### Results for films that contain germanium: maximum atomic spin moment and density of states near the Fermi level

This table covers 9 films that contain germanium. For each it gives maximum atomic spin moment and density of states near the Fermi level, as calculated with LDA using CP2K. The structures were relaxed with PBEsol before these calculations.

| crystal | crystal structure | film | max. spin moment of an atom (μB) | DOS within 0.2 eV of the Fermi level (states/eV per atom) |
|---|---|---|---|---|
| MgMn2ZnGe2(100) | – | 8 Å, Zn at the surface | 3.55 | 0.660 |
| MnNi2Ge(110) | Heusler | 4.0 Å | 4.18 | 0.662 |
| MgMnGe(100) | P4/nmm | 3.8 Å | 3.37 | 0.708 |
| MnFeGe2(100) | P2_1 | 4.6 Å | 3.03 | 0.718 |
| MnGe(001) | P2_13 | 7.0 Å | 3.34 | 0.731 |
| CaMn2Ge2(100) | I4/mmm | 5.9 Å | 3.34 | 0.777 |
| MnAlGe(100) | P4/nmm | 5.8 Å | 2.96 | 0.845 |
| MnCoGe(11-20) | P6_3/mmc | 4.0 Å | 3.20 | 0.877 |
| Fe3Ge2(11-20) | P-6m2 | 3.9 Å | 2.36 | 1.059 |

A higher density of states near the Fermi level goes with a smaller maximum atomic spin moment in most cases here. Not every pair fits. For CaMn2Ge2(100) the density of states near the Fermi level is 0.777 states/eV per atom, for MnFeGe2(100) it is 0.718 states/eV per atom, so CaMn2Ge2(100) has the higher density of states near the Fermi level. Its maximum atomic spin moment, 3.34 μB, is still larger than that of MnFeGe2(100), 3.03 μB. At 1.059 states/eV per atom, the density of states near the Fermi level of Fe3Ge2(11-20) is the highest here. The density of states near the Fermi level of MgMn2ZnGe2(100), 0.660 states/eV per atom, is the lowest.